### Calculated change in volume per atom and distance to the site's neighbours of point defects in crystals that contain arsenic

I calculated the change in volume per atom and distance to the site's neighbours of 7 point defects in crystals that contain arsenic with PET-OMat-S, using UPET, and collect the results in the table below.

```
crystal      crystal structure                                        defect  change in volume (%)  mean distance to neighbours (Å)
NbAsO5                  P4/nmm                    Mo-doped, cell of 28 atoms                   2.1                             1.78
Al6As5P                   P3m1                    Pb-doped, cell of 36 atoms                   2.0                             2.75
AlGa2AsN2                 P3m1                                       12.5% O                   1.7                             2.10
Ga5In2As2P5                R3m                                        25% Se                   1.1                             2.59
B2AsN                     C2/m  25% O, +3% biaxial strain in the (010) plane                  −0.3                             1.58
CsY2AsC                   P4mm                     N-doped, cell of 30 atoms                  −0.8                             2.41
AlIn2Sb2As                P3m1                                      12.5% Si                  −1.9                             2.64
```

The distance to the site's neighbours ranges from 1.58 Å for B2AsN with 25% O to 2.75 Å for Pb-doped Al6As5P. Knowing the distance to the site's neighbours of a crystal here gives no clear indication of its change in volume per atom. Averaged over the 3 crystals that contain aluminium, the distance to the site's neighbours is 2.50 Å. For the other crystals the mean is 2.09 Å.